# Crystals of three elements: density, elastic constant C13 and maximum zone-centre phonon frequency without LO shift

Here are 10 crystals of three elements with their density, elastic constant C13 and maximum zone-centre phonon frequency without LO shift. The values come from RPBE calculations run in SIESTA. No calculation is behind the mean atomic mass. It is read off the formula.

| crystal | density (g/cm³) | mean atomic mass (u) | C13 (GPa) | max. phonon at Γ, no LO shift (cm⁻¹) |
|---|---|---|---|---|
| Al2PN (P3m1) | 2.640 | 24.74 | 54.05 | 620.2 |
| MgGeN2 (P3m1) | 4.016 | 31.24 | 48.87 | 761.9 |
| Li3GaIn (R3m) | 3.762 | 41.07 | 3.50 | 359.9 |
| Al4CoPt (I422) | 6.458 | 60.32 | 67.60 | 350.9 |
| TaNbC2 (P4/mmm) | 10.859 | 74.47 | 147.26 | 588.7 |
| HfMoN2 (P-3m1) | 11.186 | 75.61 | 161.27 | 515.2 |
| CaPdBr6 (R-3) | 4.188 | 78.24 | 19.38 | 210.1 |
| In2AsP (P3m1) | 4.780 | 83.88 | 24.31 | 303.0 |
| LiLa2Rh2 (P4/mbm) | 6.808 | 98.12 | 53.40 | 301.8 |
| NiPtRu2 (P4/mmm) | 13.630 | 113.98 | 201.69 | 207.7 |

- There is a rough trend. A higher elastic constant C13 usually comes with a higher density.
- Compare Al2PN and CaPdBr6: Al2PN has an elastic constant C13 of 54.05 GPa and CaPdBr6 one of 19.38 GPa, so Al2PN has the higher elastic constant C13. Its density is lower, though: 2.640 g/cm³ for Al2PN, 4.188 g/cm³ for CaPdBr6.
- The highest elastic constant C13 belongs to NiPtRu2 (201.69 GPa), the lowest to Li3GaIn (3.50 GPa).